# Crystals that contain platinum: formation energy, maximum atomic spin moment and volume per atom

Listed below are 18 crystals that contain platinum together with their formation energy, maximum atomic spin moment and volume per atom. All values were calculated with PBE+U using VASP. Calculations of this kind do not show whether all of these crystals can be made. Some of them exist only on paper.

```
crystal      structure  formation energy (eV/atom)  max. spin moment of an atom (μB)  volume per atom (Å³)
Eu5Ga3Pt2         Cmcm                      -0.609                              6.80                 28.52
EuPt2Se3      P4_12_12                      -1.031                              6.75                 26.79
GdIn4Pt           Pmma                      -0.385                              6.96                 24.00
Ca2GdPt3As3     I4_1md                      -1.066                              6.90                 21.83
Gd3Ga2Pt6        Im-3m                      -0.974                              6.95                 19.97
Gd6Al4Pt13       Im-3m                      -1.148                              6.91                 19.17
Gd2Ga10Pt3      P4/mbm                      -0.527                              6.94                 18.29
Eu2Cu2PtSi5       Ibam                      -0.477                              6.68                 17.46
RbFePtF5          Imma                      -2.272                              3.78                 16.88
Sr7NiPt2O12        R32                      -2.454                              1.78                 14.67
Fe6PtO8           C2/m                      -1.279                              3.75                 14.65
FeAgPtF6         P-31c                      -1.734                              4.31                 14.18
V4Pt3O13           R3m                      -1.522                              1.79                 13.97
Co6PtGe2O9        R-3m                      -1.185                              2.66                 13.22
Ca7FePt2O12        R32                      -2.566                              3.73                 12.87
LiFePtF6         P-31c                      -2.208                              4.34                 12.35
LiCoPtF6            Cc                      -2.139                              2.77                 11.90
Cr2PtO4           Imma                      -1.540                              3.71                 11.63
```

The largest maximum atomic spin moment in the table is found for GdIn4Pt (6.96 μB), the smallest for Sr7NiPt2O12 (1.78 μB). A tendency can be seen for the maximum atomic spin moment to be larger in crystals whose volume per atom is larger.

This does not hold for every pair. Sr7NiPt2O12 has a larger volume per atom than LiFePtF6 (14.67 Å³ against 12.35 Å³), but a smaller maximum atomic spin moment (1.78 μB against 4.34 μB). A mean maximum atomic spin moment of 2.90 μB is found for the 6 crystals that contain oxygen, compared with 5.84 μB for the rest.